## A table of density of states near the Fermi level and mean nearest-neighbour distance for crystals that contain indium

The 7 crystals that contain indium in the following table are characterised by their density of states near the Fermi level and mean nearest-neighbour distance, each value being the result of a calculation with PBEsol in SIESTA.

| crystal | structure | DOS within 0.2 eV of the Fermi level (states/eV per atom) | mean nearest-neighbour distance (Å) |
|---|---|---|---|
| InHgH2O2 | C2 | 0.16 | 1.472 |
| TaInS2 | P-6m2 | 0.33 | 2.547 |
| In2Ni | CdI2 type | 0.61 | 2.631 |
| In2SbP | P3m1 | 0.05 | 2.638 |
| Li3In2 | R-3m | 0.21 | 2.839 |
| Li2InSn | Heusler | 0.30 | 2.920 |
| BaMgIn3 | I-4m2 | 0.32 | 3.049 |

No clear connection between the mean nearest-neighbour distance and the density of states near the Fermi level can be made out in this table. Although the mean nearest-neighbour distance of In2Ni (2.631 Å) is close to that of In2SbP (2.638 Å), the two are clearly apart in density of states near the Fermi level, with 0.61 states/eV per atom against 0.05 states/eV per atom. The largest mean nearest-neighbour distance in the table belongs to BaMgIn3 and the smallest to InHgH2O2, the two values being 3.049 Å and 1.472 Å.